### Table of degree of spin polarisation near the Fermi level, maximum atomic spin moment and density of states near the Fermi level for crystals of four elements

For 9 crystals of four elements we computed the degree of spin polarisation near the Fermi level, maximum atomic spin moment and density of states near the Fermi level with SCAN in VASP, and the results are collected in the table. We did not relax the structures with the same method. They had been relaxed with PBE before these calculations. The mean atomic mass is included for reference and is simply worked out from the formula of each crystal. Bear in mind that these calculations say nothing about whether every crystal here can be made, and some are known only on paper.

| crystal | structure | degree of spin polarisation (%) | mean atomic mass (u) | max. spin moment of an atom (μB) | DOS within 0.2 eV of the Fermi level (states/eV per atom) |
|---|---|---|---|---|---|
| LiMnC2O6 | R32 | 100.0 | 18 | 4.00 | 0.45 |
| RbMnCuN2 | P-4m2 | 100.0 | 46 | 3.40 | 0.33 |
| YbMnCrBi2 | P3m1 | 51.0 | 140 | 4.19 | 0.42 |
| NaMn2HO5 | Cm | 48.5 | 24 | 2.92 | 0.23 |
| FeCoNiPt | Pmmm | 29.3 | 92 | 3.22 | 0.44 |
| Co2PdPtGe2 | P-6m2 | 24.5 | 94 | 1.71 | 0.41 |
| Zr2HfCrN4 | R3m | 23.7 | 59 | 2.33 | 0.25 |
| CaNiSO | Pmmm | 22.8 | 37 | 1.04 | 0.20 |
| CeCo2SiGe | I4mm | 21.7 | 72 | 0.74 | 0.92 |

The maximum atomic spin moment and the degree of spin polarisation near the Fermi level broadly move together here. Where the maximum atomic spin moment is larger, the degree of spin polarisation near the Fermi level is mostly higher too. The tendency does not hold for YbMnCrBi2 and RbMnCuN2. The maximum atomic spin moment of YbMnCrBi2 is larger, 4.19 μB compared with 3.40 μB, but its degree of spin polarisation near the Fermi level, 51.0 %, is lower than that of RbMnCuN2, 100.0 %. If we split the table into the 4 crystals that contain manganese and the rest, the mean degree of spin polarisation near the Fermi level comes out at 74.9 % and 24.4 % respectively.